The table lists the mean nearest-neighbour distance, density of states near the Fermi level and density of 10 crystals that contain tantalum, calculated with HSEsol in the unnamed code. Mean atomic masses are taken from the formulas, not from the calculations.

```
crystal             mean atomic mass (u)  mean nearest-neighbour distance (Å)  DOS within 0.2 eV of the Fermi level (states/eV per atom)  density (g/cm³)
Ti2TaSi4Ge2 (C222)                    59                               2.5447                                                       0.23              6.9
Ta2Ru (I4/mmm)                       154                               2.7345                                                       0.58             15.9
Ta2C (R-3m)                          125                               2.1593                                                       0.47             15.2
HfTaVC3 (Imm2)                        74                               2.1618                                                       0.29             11.7
Ta2C (CdI2 type)                     125                               2.1716                                                       0.20             15.3
Ta2NbVN4 (Pmm2)                       70                               2.1455                                                       0.03             11.7
Ta2NbRuN4 (Pmm2)                      76                               2.0800                                                       0.24             12.2
Ta4Al3 (P6/mmm)                      115                               2.6251                                                       0.58             11.8
Ta6AlNi (Pm-3)                       146                               2.5981                                                       1.04             14.8
HfTa2NbN4 (Pmm2)                      86                               2.2022                                                       0.34             13.3
```

At 1.04 states/eV per atom, the density of states near the Fermi level of Ta6AlNi is the highest in the table. At 0.03 states/eV per atom, that of Ta2NbVN4 is the lowest. The density of states near the Fermi level mostly rises with the mean atomic mass: a higher mean atomic mass tends to mean a higher density of states near the Fermi level. Against this tendency, Ta2C (CdI2 type) has a higher mean atomic mass than HfTaVC3 (125 u against 74 u) and yet a lower density of states near the Fermi level (0.20 states/eV per atom against 0.29 states/eV per atom).